# A table of minimum direct gaps for crystals of space group R-3

For 10 crystals of space group R-3, the minimum direct gaps were calculated with PBE using FLEUR MaX-R8.1, and the results are given below. The column for mean atomic mass follows from the formula of each crystal and does not depend on the calculations.

| crystal | mean atomic mass (u) | minimum direct gap (eV) |
|---|---|---|
| LiNbO3 | 30 | 4.0 |
| La2HfPbO6 | 76 | 2.8 |
| LiBiO3 | 53 | 1.3 |
| Li8HfO6 | 22 | 5.5 |
| AlGaO3 | 29 | 3.9 |
| MgSnO3 | 38 | 2.8 |
| MgSiO3 | 20 | 5.8 |
| Lu2O3 | 80 | 3.8 |
| MgGeO3 | 29 | 3.8 |
| Li2TaAsO6 | 37 | 3.1 |

The minimum direct gap and the mean atomic mass tend to move in opposite directions: a larger minimum direct gap usually goes with a lower mean atomic mass. An exception is Lu2O3, whose minimum direct gap of 3.8 eV is larger than that of MgSnO3 (2.8 eV), while its mean atomic mass, 80 u, is higher than that of MgSnO3, 38 u. MgSiO3 has the largest minimum direct gap in the table, 5.8 eV, and LiBiO3 has the smallest, 1.3 eV. Each step down the group in the series MgSiO3 5.8 eV, MgGeO3 3.8 eV, MgSnO3 2.8 eV leads to a lower minimum direct gap.